We calculate the band gap and effective electron mass of 9 crystals of four elements with r2SCAN, running GPAW, and collect the results in this table. Before these calculations, we relax all crystal structures with PBE+D3(BJ).

```
crystal            band gap (eV)  electron mass (mₑ)
Ga4In4Se7S (P3m1)           0.89                 0.1
Ga2In2Se3S (P3m1)           1.01                 0.1
Al2Se2BrCl (Pmm2)           1.64                 1.0
BiSbTeSe2 (R3m)             0.56                 0.1
ZrHf3Se4S4 (P3m1)           0.80                 0.5
InSbTeSe2 (R3m)             0.48                 0.2
W3MoTe4Se4 (Pmm2)           0.81                 0.6
W2Mo2SeS7 (P3m1)            0.66                 0.7
Cr2SiGeTe6 (R3)             0.41                 0.8
```

For the 3 crystals that contain indium, the effective electron mass averages 0.1 mₑ, compared with 0.6 mₑ for the rest. The effective electron mass and the band gap show no clear relation in this table.